**Crystals with the zinc-blende structure, computed maximum zone-centre phonon frequency without LO shift, linear thermal expansion coefficient at 300 K, phonon-limited hole mobility at 300 K and effective hole mass**

Calculated values of maximum zone-centre phonon frequency without LO shift, linear thermal expansion coefficient at 300 K, phonon-limited hole mobility at 300 K and effective hole mass for 8 crystals with the zinc-blende structure follow. Method: PBEsol. Program: Quantum ESPRESSO 7.5. For the mobility, the bands were fitted to HSE06 in VASP, and the electron–phonon couplings come from a GGA in Quantum ESPRESSO.

| crystal | max. phonon at Γ, no LO shift (cm⁻¹) | linear thermal expansion at 300 K (×10⁻⁶/K) | hole mobility at 300 K (cm²/(V s)) | hole mass (mₑ) |
|---|---|---|---|---|
| BN | 1048.9 | 1.7 | 344 | 0.519 |
| SiC | 789.0 | 2.3 | 169 | 0.492 |
| BP | 811.1 | 2.9 | 1015 | 0.279 |
| MgTe | 239.7 | 3.8 | 31 | 0.404 |
| GaN | 536.4 | 3.8 | 87 | 0.353 |
| SnC | 556.5 | 4.0 | 280 | 0.178 |
| BeS | 577.6 | 5.8 | 152 | 0.453 |
| ZnSe | 210.2 | 7.1 | 77 | 0.217 |

A higher maximum zone-centre phonon frequency without LO shift mostly goes with a smaller linear thermal expansion coefficient at 300 K in this table. One case against the trend: for BeS the maximum zone-centre phonon frequency without LO shift is 577.6 cm⁻¹ and the linear thermal expansion coefficient at 300 K is 5.8 ×10⁻⁶/K, for MgTe the maximum zone-centre phonon frequency without LO shift is 239.7 cm⁻¹ and the linear thermal expansion coefficient at 300 K is 3.8 ×10⁻⁶/K. The higher maximum zone-centre phonon frequency without LO shift here comes with the larger linear thermal expansion coefficient at 300 K. For ZnSe the linear thermal expansion coefficient at 300 K is 7.1 ×10⁻⁶/K, the largest linear thermal expansion coefficient at 300 K listed. For BN it is 1.7 ×10⁻⁶/K, the smallest linear thermal expansion coefficient at 300 K listed.